Computed volume per atom, density and Fermi velocity for crystals that contain titanium

The table lists the volume per atom, density and Fermi velocity of 10 crystals that contain titanium, which we calculate with r2SCAN+rVV10 in VASP. Only the mean atomic mass derives from the formula itself, not from the calculations.

```
crystal            volume per atom (Å³)  density (g/cm³)  mean atomic mass (u)  mean Fermi velocity (×10⁵ m/s)
TiTe2 (R3m)                       27.89              6.0                101.02                             2.0
TiTeO (P3m1)                      18.53              5.7                 63.82                             1.8
TiAl (P4/mmm)                     15.98              3.9                 37.42                             4.1
TiAl3 (I4/mmm)                    15.57              3.4                 32.20                             5.0
TiNbSi2 (Heusler)                 15.23              5.4                 49.24                             3.7
TiS (WC type)                     14.76              4.5                 39.96                             2.5
TiS (NiAs type)                   14.75              4.5                 39.96                             2.8
TiRh (P4/mmm)                     14.67              8.5                 75.39                             3.7
TiAlRu2 (Heusler)                 13.81              8.3                 69.25                             3.4
TiWC (R3m)                        12.54             10.8                 81.24                             2.7
```

The density mostly increases along with the mean atomic mass: a higher mean atomic mass usually comes with a higher density. TiTe2 departs from this trend: its mean atomic mass is higher than that of TiRh (101.02 u against 75.39 u), yet its density is lower (6.0 g/cm³ against 8.5 g/cm³).

The larger volume per atom of TiTe2, 27.89 Å³ compared with 14.67 Å³ for TiRh, explains why it falls below TiRh in density even though its atoms are heavier. Density is the mean atomic mass divided by this volume. With 10.8 g/cm³, TiWC tops the table in density, and TiAl3 comes last with 3.4 g/cm³.